For 9 sheets that contain selenium, the table gives the interlayer binding energy and band gap that rev-vdW-DF2 calculations in Quantum ESPRESSO 7.5 yield.

```
crystal	form	binding energy of the two layers (J/m²)	band gap (eV)
MoSeS	turned 180°, S over Se	0.2388	0.95
Bi2Te2Se	parallel, Te over Bi	0.2633	0.61
GaSe	parallel, Se over Se	0.1585	1.52
Sc2GeTe2Se2	parallel, Se over Ge	0.2733	0.00
WTeSe	parallel, Se over Te	0.2185	0.81
WSe2	turned 180°, Se over Se	0.2177	1.49
MoTeSe	turned 180°, Te over Se	0.2309	0.68
SnSeS	parallel, Se over S	0.1614	0.65
HfSeS	parallel, Se over Hf	0.2600	0.66
```

Of all entries, GaSe has the largest band gap, at 1.52 eV, and Sc2GeTe2Se2 the smallest band gap, at 0.00 eV. As a rule, the interlayer binding energy is lower where the band gap is larger.

Compare MoSeS with SnSeS: the band gap is 0.95 eV for MoSeS and 0.65 eV for SnSeS, while the interlayer binding energy is 0.2388 J/m² and 0.1614 J/m². So the crystal with the larger band gap here has the higher interlayer binding energy. If we average over the 4 crystals that contain tellurium, we obtain a band gap of 0.53 eV. The remaining crystals give 1.05 eV.